Calculated values of band gap and maximum atomic spin moment are given below for 9 single layers. All were obtained with PBE+U in FLEUR MaX-R8.1. The geometries were taken from an earlier relaxation with PBE.

```
crystal    band gap (eV)  max. spin moment of an atom (μB)
MnPtSe3S           0.145                               3.6
MnPtSe2S2          0.173                               3.5
MnPtSeS3           0.429                               3.5
MnPtS4             0.634                               3.4
MnBi2Se4           0.858                               4.6
MnBi2Te4           0.954                               4.6
MnBi2S4            1.194                               4.6
ScFeCl6            2.219                               4.1
CoCl2              3.235                               2.7
```

A mean maximum atomic spin moment of 4.6 μB is obtained for the 3 crystals that contain bismuth, compared with 3.5 μB for the rest. A clear connection between the band gap and the maximum atomic spin moment is not apparent in these data.